The minimum direct gap, electronic permittivity and effective electron mass of crystals that contain oxygen

The table collects calculated minimum direct gap, electronic permittivity and effective electron mass for 11 crystals that contain oxygen. The method was r2SCAN+D3(BJ)-ATM, and the unnamed program. The geometries were not relaxed with the method used here but beforehand with r2SCAN.

| crystal | structure | minimum direct gap (eV) | electronic relative permittivity | electron mass (mₑ) |
|---|---|---|---|---|
| HfSi3O8 | C222 | 5.659 | 3.4 | 1.9 |
| YScSi2O7 | C2 | 5.514 | 3.2 | 1.9 |
| YNbO4 | C2/m | 4.363 | 4.0 | 1.2 |
| Zr3HfO8 | C222 | 4.625 | 4.1 | 0.7 |
| Si2GeSnO8 | P1 | 3.920 | 2.6 | 0.6 |
| Sc2AlInO6 | R3 | 4.587 | 4.1 | 0.5 |
| Al2SiGeO7 | Cm | 4.551 | 3.0 | 0.5 |
| Sr3Ta2O8 | R-3m | 4.892 | 3.3 | 0.4 |
| Ga2SiGeO7 | Cm | 3.573 | 3.3 | 0.3 |
| In2SiGeO7 | Cm | 3.194 | 3.4 | 0.3 |
| Mg2GeSnO6 | C2/m | 3.202 | 3.7 | 0.3 |

By and large, minimum direct gap and effective electron mass rise together in this table, with a larger minimum direct gap usually meaning a larger effective electron mass. An exception is Sr3Ta2O8: its minimum direct gap is larger than that of YNbO4 (4.892 eV against 4.363 eV), yet its effective electron mass is smaller (0.4 mₑ against 1.2 mₑ). If we separate the 5 crystals that contain germanium from the rest, we find a mean effective electron mass of 0.4 mₑ for them and of 1.1 mₑ for the others.